We calculated the densities of states near the Fermi level of 13 crystals that contain tellurium using PBEsol as implemented in GPAW, and the results are collected in the following table. Prior to these calculations, all structures were relaxed with PBE. The mean atomic mass given in the table follows from the composition alone and does not depend on the calculations.

| crystal | structure | mean atomic mass (u) | DOS within 0.2 eV of the Fermi level (states/eV per atom) |
|---|---|---|---|
| WTeS6 | R-3 | 63.0 | 0.507 |
| Mn2TeS | R-3m | 67.4 | 0.609 |
| MgSnTeS | P4/mmm | 75.7 | 0.093 |
| Zn3Te2S | P-3m1 | 80.6 | 0.353 |
| Cd3TeS2 | P-3m1 | 88.2 | 0.191 |
| Li2ScTaTe4 | P2/m | 93.8 | 0.497 |
| AlInTe2 | R-3m | 99.3 | 0.188 |
| GaAuTeS | Pm | 106.6 | 0.509 |
| ZrTe | Pnma | 109.4 | 0.423 |
| Cd3Te2Se | P-3m1 | 111.9 | 0.368 |
| IrMoTe2Se2 | P2/m | 116.9 | 0.412 |
| TlCu2Te2 | I4/mmm | 117.3 | 0.346 |
| BaZrTe3 | P6_3/mmc | 122.3 | 0.395 |

The density of states near the Fermi level ranges from 0.093 states/eV per atom for MgSnTeS to 0.609 states/eV per atom for Mn2TeS. In this set of crystals, knowing the density of states near the Fermi level gives little indication of the mean atomic mass. The density of states near the Fermi level of WTeS6 (0.507 states/eV per atom) is close to that of GaAuTeS (0.509 states/eV per atom), yet the two differ markedly in mean atomic mass, with 63.0 u against 106.6 u.